# Poisson's ratio and formation energy for a set of crystals of space group P4/mmm

For 14 crystals of space group P4/mmm, the Poisson's ratio and formation energy were calculated with PET-OMat-S using UPET 0.3.1. The results are given in the table.

| crystal | Poisson's ratio | formation energy (eV/atom) |
|---|---|---|
| Cu2AgN | 0.35 | 0.34 |
| Fe2NiRu | 0.35 | 0.13 |
| Zn2AuRe | 0.41 | 0.10 |
| Ta2WMo3 | 0.34 | -0.15 |
| Al6CoAg4Pt | 0.41 | -0.27 |
| Li5MgP | 0.28 | -0.31 |
| La2CuAu | 0.34 | -0.46 |
| LuIn2Pt | 0.35 | -0.56 |
| ZnPd | 0.34 | -0.57 |
| Ti3AlRu2 | 0.31 | -0.59 |
| TaIr | 0.33 | -0.59 |
| ZrTaC2 | 0.22 | -0.80 |
| Al3PtRu2 | 0.29 | -0.82 |
| Al3RhIr2 | 0.30 | -1.00 |

Crystals with a higher Poisson's ratio tend to have a higher formation energy, although not without exception. TaIr and Li5MgP do not follow this trend. TaIr has the higher Poisson's ratio (0.33 against 0.28), but its formation energy is lower (-0.59 eV/atom against -0.31 eV/atom).